Calculated ionisation energy, electron affinity and band gap of films that contain cadmium

The table lists the calculated ionisation energy, electron affinity and band gap of 10 films that contain cadmium, obtained with revPBE in GPAW. Prior to these calculations, the structures were relaxed with PBE.

| crystal | crystal structure | film | ionisation energy (eV) | electron affinity (eV) | band gap (eV) |
|---|---|---|---|---|---|
| Zn6Cd2TeS7(11-20) | – | 8 Å, Te at the surface | 5.89 | 3.6 | 2.32 |
| CdS(10-10) | wurtzite | 3.6 Å | 5.67 | 3.4 | 2.22 |
| MgCd2Se3(10-10) | P6_3mc | 3.8 Å | 5.59 | 3.3 | 2.27 |
| Zn3CdS4(11-20) | – | 8 Å, S at the surface | 6.10 | 3.7 | 2.36 |
| ZnCdTe2(11-20) | R3m | 9.0 Å | 5.21 | 3.6 | 1.65 |
| Zn3CdSe2S2(11-20) | P3m1 | 4.0 Å | 5.91 | 3.1 | 2.78 |
| ZnCdHgS3(11-20) | P3m1 | 8.2 Å | 5.82 | 4.3 | 1.51 |
| CdSe(110) | zinc blende | 4.4 Å | 5.67 | 3.7 | 1.94 |
| Cd2SeS(11-20) | R-3m | 7.9 Å | 5.09 | 4.8 | 0.33 |
| ZnCdSeS(11-20) | P3m1 | 4.1 Å | 6.04 | 3.5 | 2.56 |

The band gap ranges from 0.33 eV for Cd2SeS(11-20) to 2.78 eV for Zn3CdSe2S2(11-20). Crystals with a larger band gap tend to have a higher ionisation energy. Against this tendency, MgCd2Se3(10-10) has a larger band gap than ZnCdHgS3(11-20) (2.27 eV and 1.51 eV) and still a lower ionisation energy (5.59 eV and 5.82 eV).